### Computed band gaps for crystals of space group P-4m2 that contain tellurium

For 13 crystals of space group P-4m2 that contain tellurium, the table reports the band gaps as calculated with HSE06 in VASP 6.6.1. The crystal structures come from an earlier relaxation with a different method, PBE. The formula gives the mean atomic mass directly. It is not an outcome of the calculations.

```
crystal     mean atomic mass (u)  band gap (eV)
Hg2TeS                     140.2           0.00
Hg2TeSe                    151.9           0.00
AgInTe2                    119.5           0.54
Pb2TeSe                    155.2           0.82
ZnPbTe2                    131.9           0.89
Cd2TeS                      96.1           1.29
MgZn2HgTe4                 108.3           1.45
ZnCdTe2                    108.2           1.55
Zn2TeSe                     84.3           1.82
Zn2TeS                      72.6           1.84
MgZnTe2                     86.2           2.33
Be2TeS                      44.4           2.42
Mg2TeS                      52.1           2.47
```

The table shows a tendency for the mean atomic mass to be lower when the band gap is larger. One exception involves Pb2TeSe and Hg2TeS. The band gap of Pb2TeSe (0.82 eV) exceeds that of Hg2TeS (0.00 eV), while its mean atomic mass (155.2 u) is higher than that of Hg2TeS (140.2 u). In the series Zn2TeS 1.84 eV, Cd2TeS 1.29 eV, Hg2TeS 0.00 eV, one element moves down its group of the periodic table, and the band gap falls at each step. Among the crystals that contain mercury, 3 in number, the band gap averages 0.48 eV. Among the rest it averages 1.60 eV.